## Computed work function, surface energy, mean nearest-neighbour distance and density of states near the Fermi level across films with (10-11) faces

Below you'll find work function, surface energy, mean nearest-neighbour distance and density of states near the Fermi level of 7 films with (10-11) faces, as calculated with PBEsol in Quantum ESPRESSO.

| crystal | crystal structure | film | work function (eV) | surface energy (J/m²) | mean nearest-neighbour distance (Å) | DOS within 0.2 eV of the Fermi level (states/eV per atom) |
|---|---|---|---|---|---|---|
| Rh(10-11) | hcp | 12.3 Å | 5.22 | 2.5 | 2.6366 | 1.675 |
| Ta2VN3(10-11) | P-62m | 9.6 Å | 3.91 | 2.7 | 1.9595 | 0.411 |
| Li3In2(10-11) | R-3m | 11.7 Å | 3.37 | 0.8 | 2.8538 | 0.318 |
| MoB2(10-11) | P6/mmm | 4.1 Å | 4.93 | 1.8 | 1.8492 | 0.614 |
| CdIr4(10-11) | R-3m | 4.7 Å | 5.10 | 2.4 | 2.5608 | 1.249 |
| Ca2N(10-11) | R-3m | 9.1 Å | 2.40 | 0.7 | 2.3313 | 0.376 |
| LaAu2(10-11) | P6/mmm | 13.5 Å | 3.36 | 0.8 | 2.8516 | 0.820 |

Crystals with a larger work function mostly have a higher surface energy as well, though not in every case. Compare CdIr4(10-11) with Ta2VN3(10-11): CdIr4(10-11) has the larger work function, 5.10 eV against 3.91 eV, while its surface energy of 2.4 J/m² is lower than the 2.7 J/m² of Ta2VN3(10-11). Of all entries, Rh(10-11) shows the largest work function, 5.22 eV, and Ca2N(10-11) the smallest, 2.40 eV.